Below are 13 indium-doped crystals. For each one, the table shows the change in volume per atom, substitution energy and distance to the site's neighbours that come out of our PET-MAD-S 1.6 calculations in UPET 0.3.1.

| crystal | crystal structure | defect | change in volume (%) | substitution energy (eV) | mean distance to neighbours (Å) |
|---|---|---|---|---|---|
| Si15Ge | Cm | In-doped, cell of 48 atoms | 1.375 | 0.8 | 2.573 |
| AlGa2Sb2As | P2_1 | In-doped, cell of 24 atoms | 1.730 | 0.2 | 2.765 |
| Cu | fcc | In-doped, cell of 27 atoms | 3.176 | 0.4 | 2.613 |
| TiAg | P4/nmm | In-doped, cell of 32 atoms | 0.266 | -0.3 | 2.940 |
| TiMoN2 | P6_3/mmc | In-doped, cell of 32 atoms | 1.903 | 3.6 | 2.269 |
| NaAu2 | cubic Laves | In-doped, cell of 24 atoms | 1.062 | 0.0 | 2.760 |
| Ti3Ga | P6_3/mmc | In-doped, cell of 24 atoms | 1.869 | 0.8 | 2.892 |
| AlGaAsN | R3m | In-doped, cell of 28 atoms | 2.538 | 0.7 | 2.362 |
| Ti3Sb | Pm-3n | In-doped, cell of 32 atoms | 0.204 | 1.3 | 2.917 |
| VMn | CsCl type | In-doped, cell of 32 atoms | 1.587 | 1.6 | 2.580 |
| GeO2 | P4_2/mnm | In-doped, cell of 24 atoms | 5.474 | 2.7 | 2.073 |
| SiGe2Sn | R3m | In-doped, cell of 28 atoms | 1.655 | -0.3 | 2.641 |
| Sr2Cu3O5 | Cmmm | In-doped, cell of 40 atoms | 2.198 | -0.5 | 2.071 |

The table shows a clear tendency. Crystals whose distance to the site's neighbours is larger mostly have a change in volume per atom that is smaller. Not every pair follows it. In-doped Ti3Ga has a distance to the site's neighbours of 2.892 Å and In-doped Si15Ge one of 2.573 Å, but the change in volume per atom of In-doped Ti3Ga is 1.869 %, which is larger than the 1.375 % of In-doped Si15Ge. Group the 4 crystals that contain titanium together, and their mean change in volume per atom comes to 1.060 %. The rest come to 2.311 %. For In-doped GeO2 we find a distance to the site's neighbours of 2.073 Å and a change in volume per atom of 5.474 %. For In-doped Sr2Cu3O5 the distance to the site's neighbours is about the same, 2.071 Å, but the change in volume per atom is clearly different, 2.198 %.

The defect energies we give are for neutral defects, with atoms exchanged with the pure elements.